## A table of point defects in crystals that contain indium with maximum shift of a host atom, outward shift of the neighbours and maximum gap near the Fermi level

The maximum shift of a host atom, outward shift of the neighbours and maximum gap near the Fermi level below are computed values. We got them with PBEsol in VASP, for 9 point defects in crystals that contain indium.

| crystal | crystal structure | defect | max. shift of a host atom (Å) | mean outward shift of neighbours (Å) | max. gap near the Fermi level (eV) |
|---|---|---|---|---|---|
| AlGa2InO6 | R3 | Al-on-Ga antisite (site 2 of 2), cell of 40 atoms | 0.06 | −0.053 | 2.675 |
| MgGaInO4 | R3m | In-on-Ga antisite, cell of 28 atoms | 0.13 | 0.127 | 1.963 |
| Ga3In2N5 | C2 | N vacancy (site 1 of 3), cell of 29 atoms | 0.30 | −0.001 | 1.529 |
| InGaZnO4 | R3m | In-on-Ga antisite, cell of 28 atoms | 0.16 | 0.128 | 1.067 |
| GaInP2 | Pm | In vacancy (site 2 of 3), cell of 23 atoms | 0.39 | −0.243 | 0.608 |
| InAlN2 | P3m1 | In vacancy, cell of 35 atoms | 0.23 | 0.041 | 0.569 |
| In3AsP2 | P3m1 | In vacancy (next to 4 P), cell of 23 atoms | 0.31 | −0.225 | 0.303 |
| GaIn4P5 | R3m | P vacancy (site 1 of 5), cell of 29 atoms | 0.34 | −0.309 | 0.285 |
| AlGaInSb3 | P3m1 | Ga vacancy, cell of 23 atoms | 0.38 | −0.284 | 0.228 |

The outward shift of the neighbours runs from −0.309 Å for the P vacancy in GaIn4P5 up to 0.128 Å for the In-on-Ga antisite in InGaZnO4. The outward shift of the neighbours and the maximum shift of a host atom mostly pull in opposite directions. The crystals with the larger outward shift of the neighbours tend to have the smaller maximum shift of a host atom. Here's an exception. The outward shift of the neighbours of the In-on-Ga antisite in InGaZnO4, 0.128 Å, is larger than the −0.053 Å of the Al-on-Ga antisite in AlGa2InO6. Even so, the maximum shift of a host atom of the In-on-Ga antisite in InGaZnO4 is larger: 0.16 Å, where the Al-on-Ga antisite in AlGa2InO6 has 0.06 Å. There are 3 crystals here that contain phosphorus. On average their outward shift of the neighbours is −0.259 Å, against −0.007 Å for the remaining ones.